Crystals of space group I-42m that contain sulfur compared by effective electron mass, lattice parameter a, minimum direct gap and minimum optical phonon frequency

Here we collect calculated effective electron mass, lattice parameter a, minimum direct gap and minimum optical phonon frequency for 9 crystals of space group I-42m that contain sulfur. The calculations used r2SCAN and were run in the unnamed code.

\begin{tabular}{lrrrr}
\hline
crystal & electron mass (mₑ) & a (Å) & minimum direct gap (eV) & min. optical phonon at Γ (cm⁻¹) \\
\hline
Mg2GaAuS4 & 0.2 & 5.69 & 2.004 & -33 \\
Zn2AlCuS4 & 0.2 & 5.34 & 2.196 & 87 \\
KMg2InS4 & 0.3 & 6.53 & 2.943 & 87 \\
KMg2GaS4 & 0.3 & 6.48 & 3.373 & 100 \\
Be2InCuS4 & 0.3 & 5.14 & 2.060 & 110 \\
Be2AlCuS4 & 0.4 & 5.05 & 2.740 & 127 \\
Be2GaCuS4 & 0.5 & 5.08 & 2.800 & 126 \\
ScGaCu2S4 & 0.9 & 5.49 & 1.385 & 75 \\
Li3PS4 & 1.1 & 5.57 & 3.272 & 104 \\
\hline
\end{tabular}

Looking at the lattice parameter a column, the largest value is 6.53 Å for KMg2InS4 and the smallest is 5.05 Å for Be2AlCuS4. Crystals with a higher minimum optical phonon frequency mostly have a smaller lattice parameter a, though this is a tendency and not a strict rule. The trend does not hold for KMg2GaS4 and ScGaCu2S4. The minimum optical phonon frequency is 100 cm⁻¹ for KMg2GaS4 and 75 cm⁻¹ for ScGaCu2S4, while the lattice parameter a is 6.48 Å and 5.49 Å respectively, so the lattice parameter a of KMg2GaS4 is larger. KMg2InS4 is a further exception. Its minimum optical phonon frequency is higher than that of Mg2GaAuS4 (87 cm⁻¹ against -33 cm⁻¹), yet its lattice parameter a is larger than that of Mg2GaAuS4 (6.53 Å against 5.69 Å). If we separate out the 3 crystals that contain magnesium, their mean lattice parameter a comes to 6.23 Å, against 5.28 Å for the rest. The series Be2AlCuS4 5.05 Å, Be2GaCuS4 5.08 Å, Be2InCuS4 5.14 Å replaces one element by the next one down its group each time. The lattice parameter a goes up at each step.

When a negative frequency appears in the phonon table, it should not be taken literally. It marks an imaginary frequency, and that in turn means the structure is not stable as it stands.